I calculated the maximum gap near the Fermi level and maximum atomic spin moment of 9 point defects in crystals that contain nitrogen with PBE0 in the unnamed plane-wave code, and the results are in the table below. The relaxation of the structures was done separately, with r2SCAN, before these calculations.

| crystal | crystal structure | defect | max. gap near the Fermi level (eV) | max. spin moment of an atom (μB) |
|---|---|---|---|---|
| InN | wurtzite | In vacancy, cell of 35 atoms | 0.6 | 0.65 |
| YSc3AlN5 | Cm | N interstitial, cell of 51 atoms | 1.6 | 0.16 |
| CuPN2 | I-42d | Te-doped, cell of 32 atoms | 1.7 | 0.20 |
| AlGa2In3N6 | P3m1 | Fe-doped, cell of 36 atoms | 1.9 | 3.76 |
| ScAlN2 | Pna2_1 | Al vacancy, cell of 31 atoms | 1.9 | 0.53 |
| ScInN2 | P3m1 | C-doped, cell of 36 atoms | 2.2 | 0.49 |
| CaCN2 | R-3m | Cu interstitial, cell of 53 atoms | 2.6 | 0.04 |
| GaAlN2 | P3m1 | 8.33% Zn | 3.5 | 0.24 |
| AlBN2 | Pmc2_1 | Cd-doped, cell of 32 atoms | 4.1 | 0.22 |

The maximum atomic spin moment does not follow the maximum gap near the Fermi level in any obvious pattern here. The smallest maximum gap near the Fermi level belongs to the In vacancy in InN, at 0.6 eV. The largest belongs to Cd-doped AlBN2, at 4.1 eV.